Calculated maximum zone-centre phonon frequency without LO shift, volume per atom and bulk modulus for crystals that contain antimony

Values of maximum zone-centre phonon frequency without LO shift, volume per atom and bulk modulus for 12 crystals that contain antimony are given below. They were computed with SevenNet using SevenNet-l3i5.

| crystal | structure | max. phonon at Γ, no LO shift (cm⁻¹) | volume per atom (Å³) | bulk modulus (GPa) |
|---|---|---|---|---|
| Ag3Bi2SbTe6 | P-3m1 | 131.8 | 29.6 | 47 |
| TiCuSb | P6_3/mmc | 199.6 | 16.9 | 133 |
| Ga4Sb2AsP | Pm | 321.6 | 25.6 | 51 |
| GaAg6Sb | Pmm2 | 134.8 | 18.9 | 80 |
| AlIn6Sb7 | R3 | 256.9 | 35.6 | 38 |
| GeSb2S4 | R-3m | 360.7 | 23.7 | 27 |
| Fe2RuSbO6 | R3 | 568.1 | 11.4 | 198 |
| Cu5Ag7Sn3Sb | Pmm2 | 163.3 | 17.6 | 85 |
| LiTi2SbS6 | R3 | 320.4 | 20.1 | 50 |
| Cu5AgSb2 | Amm2 | 201.5 | 16.1 | 87 |
| Mn3FeSb4 | P2/m | 199.5 | 19.3 | 46 |
| ZrCrSb2 | P-3m1 | 197.4 | 22.7 | 62 |

The data show a general tendency for bulk modulus to fall as volume per atom rises. Ga4Sb2AsP departs from the tendency relative to Mn3FeSb4: volume per atom 25.6 Å³ against 19.3 Å³, bulk modulus 51 GPa against 46 GPa. Its bulk modulus is thus higher although its volume per atom is larger. Bulk modulus ranges from 27 GPa for GeSb2S4 to 198 GPa for Fe2RuSbO6.